Table of net spin moment per atom and volume per atom for crystals that contain sulfur

Using SIESTA with optB88-vdW, we calculated the net spin moment per atom and volume per atom of 7 crystals that contain sulfur. Here are the numbers. The mean atomic mass is not a calculated result. It follows directly from the formula.

```
crystal,net moment per atom (μB),mean atomic mass (u),volume per atom (Å³)
CoBiSO2 (Pmm2),0.0,66.4,15.2
NaTiS2 (R-3m),0.2,33.7,18.3
Ni2SCl2O (Pmm2),0.1,39.4,16.4
Ti2FeS4 (spinel),0.0,40.0,18.2
VMoS4 (P-6m2),0.1,45.9,18.0
MnBi2S4 (R-3m),0.7,85.9,24.1
MnCu3Se2S2 (Cmm2),0.3,58.5,20.6
```

Crystals with a larger net spin moment per atom tend to have a larger volume per atom as well, though not in every case. For Ni2SCl2O against Ti2FeS4 it works the other way: the larger net spin moment per atom belongs to Ni2SCl2O (0.1 μB against 0.0 μB), but the volume per atom of Ni2SCl2O is smaller (16.4 Å³ against 18.2 Å³).